**Crystals of space group P4/mmm: computed minimum optical phonon frequency, elastic constant C11 and density of states near the Fermi level**

We calculated minimum optical phonon frequency, elastic constant C11 and density of states near the Fermi level for 6 crystals of space group P4/mmm with RPBE in SIESTA 5.4.2, and the results are collected in the table below.

| crystal | min. optical phonon at Γ (cm⁻¹) | C11 (GPa) | DOS within 0.2 eV of the Fermi level (states/eV per atom) |
|---|---|---|---|
| HfNbC2 | 180.14 | 506.6 | 0.31 |
| TiCdSO2 | -258.98 | 337.5 | 0.14 |
| NiPtRu2 | 85.40 | 392.0 | 1.80 |
| RhW | 135.20 | 578.3 | 0.50 |
| MgAlHC | 197.04 | 268.8 | 0.11 |
| TaNbC2 | 171.95 | 551.6 | 0.34 |

Of all the crystals listed, RhW has the highest elastic constant C11 (578.3 GPa) and MgAlHC the lowest (268.8 GPa). Sorting by density of states near the Fermi level mostly sorts by elastic constant C11 as well: crystals with a higher density of states near the Fermi level generally show a higher elastic constant C11. NiPtRu2 goes against this: its density of states near the Fermi level is higher than that of TaNbC2 (1.80 states/eV per atom against 0.34 states/eV per atom), yet its elastic constant C11 is lower (392.0 GPa against 551.6 GPa).

The phonon table follows the usual convention of writing imaginary frequencies as negative numbers. Any such entry means this form of the structure is not stable.